Calculated density, elastic constant C44, elastic constant C11 and elastic constant C12 of crystals of two elements

The following values of density, elastic constant C44, elastic constant C11 and elastic constant C12 were computed for 15 crystals of two elements. All calculations were performed with vdW-DF-cx in SIESTA.

| crystal | structure | density (g/cm³) | C44 (GPa) | C11 (GPa) | C12 (GPa) |
|---|---|---|---|---|---|
| TaIr3 | Cu3Au type | 21.32 | 282.04 | 580 | 250 |
| HfIr3 | Cu3Au type | 20.57 | 226.92 | 440 | 239 |
| VRu | CsCl type | 9.51 | 107.02 | 334 | 238 |
| NbRh3 | Cu3Au type | 11.60 | 203.14 | 440 | 203 |
| Cd6Mo | Fm-3m | 8.69 | 57.52 | 116 | 70 |
| PtTe2 | CdI2 type | 9.90 | 37.72 | 154 | 60 |
| MgS | P6_3mc | 2.00 | 16.79 | 79 | 45 |
| Cd2Pb | antifluorite | 8.36 | 0.32 | 41 | 43 |
| MgSe | wurtzite | 3.17 | 13.89 | 66 | 39 |
| Mg2Si | antifluorite | 1.95 | 45.78 | 121 | 27 |
| InAs | rock salt | 6.78 | 15.58 | 148 | 27 |
| Mg2Pb | antifluorite | 5.19 | 28.88 | 70 | 27 |
| YI | P-3m1 | 5.24 | 10.30 | 59 | 25 |
| ZrSe2 | CdI2 type | 5.61 | 18.55 | 119 | 25 |
| PbS | rock salt | 7.50 | 18.05 | 149 | 12 |

- A tendency can be seen in the table: where the elastic constant C11 is higher, the density is usually higher too.
- If Mg2Si is compared with Cd2Pb, the tendency is seen to be reversed. The elastic constant C11 of Mg2Si (121 GPa) is higher than that of Cd2Pb (41 GPa), whereas its density (1.95 g/cm³) is lower than that of Cd2Pb (8.36 g/cm³).
- The highest density in the table is found for TaIr3, at 21.32 g/cm³, and the lowest density for Mg2Si, at 1.95 g/cm³.